Table: Poisson's ratio, formation energy, minimum optical phonon frequency and maximum zone-centre phonon frequency without LO shift of crystals of space group C2/m that contain chlorine

We look at 6 crystals of space group C2/m that contain chlorine. Their Poisson's ratio, formation energy, minimum optical phonon frequency and maximum zone-centre phonon frequency without LO shift were calculated with PET-OMat-S+D3(BJ). The code was UPET.

| crystal | Poisson's ratio | formation energy (eV/atom) | min. optical phonon at Γ (cm⁻¹) | max. phonon at Γ, no LO shift (cm⁻¹) |
|---|---|---|---|---|
| ZrHfN2Cl2 | 0.30 | -2.08 | 111.74 | 722 |
| ZrSnN2Cl2 | 0.35 | -1.20 | 52.34 | 662 |
| Sr2P2CCl2 | 0.39 | -1.28 | 45.39 | 1309 |
| AlAgCl4 | 0.33 | -1.37 | 45.24 | 403 |
| CdHgCl4 | 0.33 | -1.08 | 35.46 | 220 |
| InAgCl4 | 0.30 | -1.13 | 31.50 | 280 |

As a rule, a higher minimum optical phonon frequency comes with a lower formation energy. The rule is not strict. The tendency does not hold for ZrSnN2Cl2 and AlAgCl4. The minimum optical phonon frequency is 52.34 cm⁻¹ for ZrSnN2Cl2 and 45.24 cm⁻¹ for AlAgCl4. The formation energy is -1.20 eV/atom for ZrSnN2Cl2 and -1.37 eV/atom for AlAgCl4, so higher for ZrSnN2Cl2. CdHgCl4 has the highest formation energy, at -1.08 eV/atom. ZrHfN2Cl2 has the lowest, at -2.08 eV/atom.